For 15 films that contain cobalt, the work function and net spin moment per atom were calculated with RPBE. The calculations were done in GPAW 26.7.0. The table shows the results. A relaxation with PBEsol was done first. The calculations here use the resulting structures.

| crystal | crystal structure | film | work function (eV) | net moment per atom (μB) |
|---|---|---|---|---|
| AlCo3Ag2(11-20) | – | 8 Å, Al at the surface | 4.15 | 0.8 |
| CoCu(10-10) | NiAs type | 6.4 Å | 3.94 | 0.8 |
| CoW(11-20) | WC type | 4.0 Å | 4.04 | 0.7 |
| FeCoB2(010) | – | 8 Å, Fe at the surface | 4.29 | 0.4 |
| AlCo3(111) | Cu3Au type | 4.1 Å | 4.20 | 1.1 |
| MnFeCo2B4(010) | – | 8 Å, Mn at the surface | 4.40 | 0.5 |
| ZnCo2Sn(110) | P4/mmm | 4.3 Å | 4.28 | 0.6 |
| Co3Ag2Pd(11-20) | – | 8 Å, Pd at the surface | 4.35 | 0.9 |
| CoIr2(0001) | CdI2 type | 19.1 Å | 5.23 | 0.6 |
| CoAg(11-20) | – | 8 Å, Ag at the surface | 4.00 | 0.8 |
| Co6Ru(100) | C2/m | 3.9 Å | 3.86 | 1.6 |
| CoNiCu(100) | – | 12 Å, Co at the surface | 5.07 | 0.7 |
| Co3Ru2(001) | – | 9 Å, Ru at the surface | 4.91 | 0.9 |
| FeCoPt(100) | Imm2 | 6.6 Å | 4.29 | 1.7 |
| AlCo3B2(010) | – | 11 Å, Al at the surface | 2.97 | 0.1 |

In this table, the net spin moment per atom and the work function are not clearly related. The 3 crystals that contain boron have a mean net spin moment per atom of 0.3 μB. The other crystals have a mean net spin moment per atom of 0.9 μB.